**Table of formation energy and band gap for crystals of space group Cm**

Below are calculated formation energy and band gap for 10 crystals of space group Cm. Method: PBEsol, program: ABINIT. The mean atomic mass column isn't a calculated result. It follows directly from the formula.

| crystal | formation energy (eV/atom) | mean atomic mass (u) | band gap (eV) |
|---|---|---|---|
| AlCo | -0.376 | 43.0 | 0.0 |
| Ti5WC3 | -0.623 | 51.0 | 0.0 |
| Si5SnPbC5 | 0.495 | 43.9 | 0.0 |
| AlGaInSb3 | -0.098 | 96.1 | 0.2 |
| AlGaInAs3 | -0.307 | 72.7 | 0.5 |
| GaAlSb2 | -0.120 | 85.1 | 0.5 |
| Sc4GaInN6 | -1.326 | 37.4 | 1.2 |
| AlGaInP3 | -0.386 | 50.7 | 1.4 |
| Al3InO6 | -2.467 | 29.2 | 1.5 |
| Hf2TiSnO8 | -2.967 | 54.3 | 3.1 |

With only one element changing down its group, the band gap goes down step by step: AlGaInP3 1.4 eV, AlGaInAs3 0.5 eV, AlGaInSb3 0.2 eV. Band gap and formation energy tend to move in opposite directions here. The crystals with a larger band gap mostly show a lower formation energy. GaAlSb2 and Ti5WC3 go against this. GaAlSb2 has the larger band gap of the two (0.5 eV against 0.0 eV), yet its formation energy is higher: -0.120 eV/atom against -0.623 eV/atom.

As usual with PBEsol, the calculated band gaps tend to come out smaller than measured values.